**Calculated mean nearest-neighbour distance and maximum atomic spin moment of films with (010) faces**

The table below gives the mean nearest-neighbour distance and maximum atomic spin moment for 16 films with (010) faces. All values were obtained from PBEsol calculations carried out in VASP.

```
crystal          crystal structure                     film  mean nearest-neighbour distance (Å)  max. spin moment of an atom (μB)
MnW(010)                      Cmmm                   10.7 Å                               2.5433                              1.72
MnMo(010)                     Cmmm                    8.5 Å                               2.5403                              2.22
FeNiPd(010)                   Imm2                    8.8 Å                               2.4843                              3.04
Al3CoNiPt(010)                Amm2                    8.2 Å                               2.4596                              0.25
Co5Ir(010)                    Cmmm                   15.8 Å                               2.4568                              1.77
Fe5Co(010)                    Cmmm                   17.9 Å                               2.4106                              2.59
Fe2Co3W(010)                     –   12 Å, W at the surface                               2.4064                              2.56
Fe2Co3Mo(010)                    –  12 Å, Mo at the surface                               2.4047                              2.56
Co4SiGe(010)                P2_1/m                    3.7 Å                               2.3749                              1.37
CrFeAs2(010)                Pmc2_1                    6.0 Å                               2.2952                              2.01
HfVO4(010)                    Cmmm                    9.9 Å                               1.9332                              1.31
TaCrO4(010)                   Cmmm                    6.6 Å                               1.9171                              2.76
MnFeCo2B4(010)                   –   8 Å, Mn at the surface                               1.9166                              2.75
FeCoB2(010)                      –   8 Å, Fe at the surface                               1.9117                              1.96
Co3PdPt2O6(010)               C2/m                    8.4 Å                               1.8871                              1.48
FeB4(010)                     Pnnm                    7.9 Å                               1.7396                              0.46
```

With a maximum atomic spin moment of 3.04 μB, FeNiPd(010) stands at the upper end of the range, while Al3CoNiPt(010), at 0.25 μB, marks the lower end. Across the crystals listed, the mean nearest-neighbour distance gives no reliable indication of the maximum atomic spin moment.